# Formation energies of crystals that contain boron

The table below lists the formation energies of 11 crystals that contain boron, which we calculate with r2SCAN in GPAW 26.7.0. Unlike the other values, the mean atomic mass follows directly from the formula.

```
crystal	structure	formation energy (eV/atom)	mean atomic mass (u)
B2Te5	I4/m	0.1592	94
TaGe2B	P3m1	0.2713	84
InB2Sb3	P3m1	0.3527	84
Ru8Ge2BP	I4mm	0.0195	83
InBAs2	R3m	0.1534	69
B5Sb3As8	Pm	0.2094	64
Ta3V3B8	Cm	-0.8121	56
RuB2	Pmmn	-0.3033	41
NbMo2B6	R-3m	-0.4495	39
CoNi2B3	Amm2	-0.2475	35
ScAl2B5N8	Cm	-0.9733	17
```

At the top of the range for formation energy stands InB2Sb3 with 0.3527 eV/atom. At the bottom stands ScAl2B5N8 with -0.9733 eV/atom. Most crystals that have a higher formation energy also show a higher mean atomic mass. One departure is seen for CoNi2B3, whose formation energy of -0.2475 eV/atom is higher than the -0.8121 eV/atom of Ta3V3B8, while its mean atomic mass of 35 u is lower than the 56 u of Ta3V3B8.